Calculated values of the distance to the site's neighbours and maximum gap near the Fermi level for 6 point defects in crystals that contain phosphorus are summarized below. The calculations used PBEsol as implemented in ABINIT.

```
crystal,crystal structure,defect,mean distance to neighbours (Å),max. gap near the Fermi level (eV)
AlIn3P4,P-42m,"25% Se, −2.4% biaxial strain in the (001) plane",2.652,0.679
K4HgP2,R-3m,"Sr-doped, cell of 28 atoms",3.590,0.903
Ga3AsP2,P3m1,"Si-doped, cell of 24 atoms",2.377,1.021
NbPO5,P4/nmm,"Hf-doped, cell of 28 atoms",2.023,2.995
GaP,zinc blende,"Se-doped, cell of 32 atoms",2.522,1.306
Al3Ga3PN5,P1,20% S,2.356,1.573
```

Crystals with a larger maximum gap near the Fermi level tend to have a smaller distance to the site's neighbours, although the trend is not strict. Sr-doped K4HgP2 runs against this trend. Its maximum gap near the Fermi level is larger than that of AlIn3P4 with 25% Se (0.903 eV against 0.679 eV), yet its distance to the site's neighbours is larger (3.590 Å against 2.652 Å). The distance to the site's neighbours ranges from 2.023 Å for Hf-doped NbPO5 to 3.590 Å for Sr-doped K4HgP2.